Computed values: transverse speed of sound and elastic constant C11 of crystals that contain hafnium

Below you will find 9 crystals that contain hafnium. Their transverse speed of sound and elastic constant C11 were calculated with PET-OMat-S, and UPET was the program used.

\begin{tabular}{lrrr}
\hline
crystal & structure & transverse speed of sound (km/s) & C11 (GPa) \\
\hline
Hf2CoCuGe2 & R3m & 2.7 & 229.9 \\
HfPdO3 & R-3 & 2.3 & 237.3 \\
BaHfAl2O6 & R3 & 3.5 & 321.8 \\
HfIr2 & cubic Laves & 2.3 & 347.8 \\
YHfN2 & P4/mmm & 3.9 & 373.2 \\
HfVMoC2 & R3m & 3.5 & 403.1 \\
Zr3Hf2C5 & R-3m & 4.3 & 436.4 \\
HfTiC2 & P4/mmm & 4.2 & 444.5 \\
Hf2TiVN4 & P4mm & 3.7 & 447.7 \\
\hline
\end{tabular}

As a general pattern, the elastic constant C11 tends to be higher where the transverse speed of sound is higher. Some crystals may not follow it. Not every pair follows it. Compare Zr3Hf2C5 and Hf2TiVN4: the transverse speed of sound of Zr3Hf2C5 is 4.3 km/s, that of Hf2TiVN4 is 3.7 km/s, but for the elastic constant C11 we find 436.4 GPa for Zr3Hf2C5 and 447.7 GPa for Hf2TiVN4, so the elastic constant C11 of Zr3Hf2C5 is lower. If we average separately, the 3 crystals that contain carbon reach a mean transverse speed of sound of 4.0 km/s, and the rest reach 3.1 km/s.